Table of minimum direct gap and ionisation energy for films with (100) faces

Here you will find 7 films with (100) faces, each with its minimum direct gap and ionisation energy as calculated in VASP at the PBE level.

| crystal | crystal structure | film | minimum direct gap (eV) | ionisation energy (eV) |
|---|---|---|---|---|
| Si2Ge(100) | C2/m | 11.8 Å, H-capped | 1.006 | 4.59 |
| In5Sb3As2(100) | I-4m2 | 9.2 Å | 0.564 | 4.62 |
| Ga4AsP2N(100) | – | 8 Å, N at the surface | 1.323 | 5.37 |
| Al3AsP2(100) | Pmn2_1 | 5.9 Å | 0.582 | 5.48 |
| HfTiO4(100) | C2/m | 12.2 Å | 2.290 | 5.71 |
| AlGaO3(100) | C2/m | 20.9 Å | 2.730 | 6.91 |
| ScAlO3(100) | C2/m | 10.6 Å | 3.559 | 7.34 |

Looking at the ionisation energy, Si2Ge(100) is at the low end of the table with 4.59 eV and ScAlO3(100) at the high end with 7.34 eV. A higher ionisation energy tends to come with a larger minimum direct gap in this table. In5Sb3As2(100) and Si2Ge(100) go against this: In5Sb3As2(100) has an ionisation energy of 4.62 eV and Si2Ge(100) one of 4.59 eV, but the minimum direct gap is 0.564 eV for In5Sb3As2(100) and 1.006 eV for Si2Ge(100), so that of In5Sb3As2(100) is smaller. On average, the ionisation energy comes to 6.65 eV for the 3 crystals that contain oxygen and to 5.02 eV for the remaining ones.